Overview of films with (010) faces with calculated ionisation energy, band gap and electron affinity

The table lists the ionisation energy, band gap and electron affinity of 7 films with (010) faces, calculated with LDA in SIESTA. Before these calculations, we relax all crystal structures with PBE.

| crystal | crystal structure | film | ionisation energy (eV) | band gap (eV) | electron affinity (eV) |
|---|---|---|---|---|---|
| SrMgF4(010) | Cmc2_1 | 22.1 Å | 7.966 | 6.1 | 1.9 |
| AlGaTlP3(010) | Imm2 | 4.0 Å | 5.407 | 1.3 | 4.1 |
| K2Au2GeSe4(010) | Fddd | 14.0 Å | 5.314 | 1.3 | 4.0 |
| AlGa2SbAs2(010) | Cm | 6.3 Å | 5.103 | 0.2 | 4.9 |
| GeSn(010) | P2_1/m | 4.4 Å, H-capped | 4.988 | 1.4 | 3.6 |
| GaIn5As6(010) | Cm | 13.0 Å | 4.980 | 0.4 | 4.5 |
| Ca4AsPI2(010) | C2/m | 10.9 Å | 3.531 | 1.2 | 2.4 |

The band gap ranges from 0.2 eV for AlGa2SbAs2(010) to 6.1 eV for SrMgF4(010). Ranking the crystals by band gap and by electron affinity gives broadly opposite orders, with a larger band gap usually meaning a smaller electron affinity. Counter to this tendency, the electron affinity of AlGaTlP3(010) (4.1 eV) is larger than that of Ca4AsPI2(010) (2.4 eV), even though the band gap of AlGaTlP3(010) is larger (1.3 eV vs 1.2 eV). Averaged over the 3 crystals that contain arsenic, the band gap is 0.6 eV, compared with 2.5 eV for the rest.